### Table of band gap and effective electron mass for crystals that contain calcium

This table gives the band gap and effective electron mass of 9 crystals that contain calcium as calculated with rVV10 in the unnamed plane-wave code. Mean atomic masses were worked out from the formulas and do not depend on the method of calculation.

```
crystal           band gap (eV)  mean atomic mass (u)  electron mass (mₑ)
CaHfBr6 (Pmma)            1.019                  87.2                0.83
Ca2TaBiO6 (Pmm2)          1.408                  56.6                2.25
CaSnO2 (P4mm)             1.425                  47.7                0.41
Ca2NbBiO6 (Pmm2)          1.445                  47.8                2.06
Ca2TiSnO6 (P4mm)          2.039                  34.3                0.44
CaCl2O4 (Ccce)            2.233                  25.0                0.74
CaH6C2 (P2_1/c)           3.123                   7.8                0.81
CaO (rock salt)           3.592                  28.0                0.57
Ca2GeSnF8 (P4mm)          3.753                  35.3                0.72
```

Crystals with a higher mean atomic mass tend to have a smaller band gap. The tendency does not hold for Ca2GeSnF8 compared with CaCl2O4. With 35.3 u its mean atomic mass is higher than the 25.0 u of CaCl2O4, while its band gap of 3.753 eV is larger than 2.233 eV. The band gap spans from 1.019 eV for CaHfBr6 to 3.753 eV for Ca2GeSnF8. The calculations describe each crystal as given, but they do not tell whether all of them can be made. Some of them exist only on paper.